## Crystals that contain aluminium: band gaps

Listed are 8 crystals that contain aluminium together with their band gaps. The values were calculated in Quantum ESPRESSO 7.5 with PW91. The structural parameters on which these values rest were obtained in an earlier relaxation with PBE. The mean atomic mass is included for reference. It is derived from the composition, not calculated.

```
crystal      structure  mean atomic mass (u)  band gap (eV)
AlGaO3              Cm                  28.9            3.0
ScAlCl6            R-3                  35.6            3.0
ScAlBr2Cl4         P-1                  46.7            2.1
AlGaIn2N4         Aem2                  47.8            0.8
Sc2AlN3          P-3m1                  26.5            0.4
Al4GaIn2Sb7       Imm2                  90.0            0.2
CaLuAl4Ge4        P2/m                  61.3            0.0
AlCu2Ru           R-3m                  63.8            0.0
```

A tendency can be seen for the band gap to be smaller in those crystals whose mean atomic mass is higher. ScAlCl6 and Sc2AlN3 illustrate that the relation is not strict: ScAlCl6 has the higher mean atomic mass of the two (35.6 u against 26.5 u), yet the larger band gap (3.0 eV against 0.4 eV).